# Crystals of space group P6_3mc that contain nitrogen: band gaps

Calculations with LDA in GPAW 26.7.0 supply the band gaps of 6 crystals of space group P6_3mc that contain nitrogen, which the following table sets side by side. We take the mean atomic mass straight from each formula rather than from the calculations.

```
crystal  band gap (eV)  mean atomic mass (u)
AgCSN              2.0                 41.49
CuCSN              1.7                 30.41
NaSnN              1.2                 51.90
AuCSN              0.9                 63.76
WN                 0.0                 98.92
MoN                0.0                 54.98
```

The series CuCSN 1.7 eV, AgCSN 2.0 eV, AuCSN 0.9 eV shows no steady trend in the band gap down the group. Crystals with a larger band gap mostly have a lower mean atomic mass.

Compare AgCSN with CuCSN. The band gap is larger for AgCSN, 2.0 eV against 1.7 eV, and still the mean atomic mass of AgCSN is higher: 41.49 u against 30.41 u. The 3 crystals that contain sulfur have a mean band gap of 1.5 eV, while the others average 0.4 eV.